Computed bulk modulus, transverse speed of sound and shear modulus for crystals of space group C2/m

We worked through 18 crystals of space group C2/m in UPET, computing the bulk modulus, transverse speed of sound and shear modulus of each with PET-OMAD-S, and the results went into the table below.

```
crystal,bulk modulus (GPa),transverse speed of sound (km/s),shear modulus (GPa)
Ti4Mo3N7,279.3,4.19,126
ZrTi2Mo2N5,275.2,3.28,80
Ti4NbN5,270.9,4.93,150
ZrTi6N7,259.2,5.09,152
Sc4AlInN6,206.6,5.05,131
AgAuPt2,198.6,1.65,50
NbReSi4,194.6,4.24,144
MoP2,179.2,4.16,105
NbMoSi4,178.1,4.68,132
YSc2Ga3N6,165.7,4.40,113
Ga2O3,165.3,3.52,73
YAlGaN3,162.7,3.37,65
InPt4Sb,154.6,1.48,32
NbP2,145.8,4.03,89
Lu2Si2O7,141.1,3.12,60
TiAl6Mo,121.9,4.36,80
LaAg2PS4,68.3,2.10,25
GeSn2Te4,40.8,1.84,22
```

Looking down the bulk modulus column, Ti4Mo3N7 came out on top with 279.3 GPa, while GeSn2Te4 was at the other end with 40.8 GPa. We saw bulk modulus follow shear modulus in the main, so that a higher shear modulus usually went with a higher bulk modulus. Take NbMoSi4 and ZrTi2Mo2N5. NbMoSi4 had a higher shear modulus (132 GPa vs. 80 GPa) but a lower bulk modulus (178.1 GPa vs. 275.2 GPa), which went against the trend. When we split the table, the 5 crystals that contain titanium averaged a bulk modulus of 241.3 GPa and the rest one of 154.0 GPa.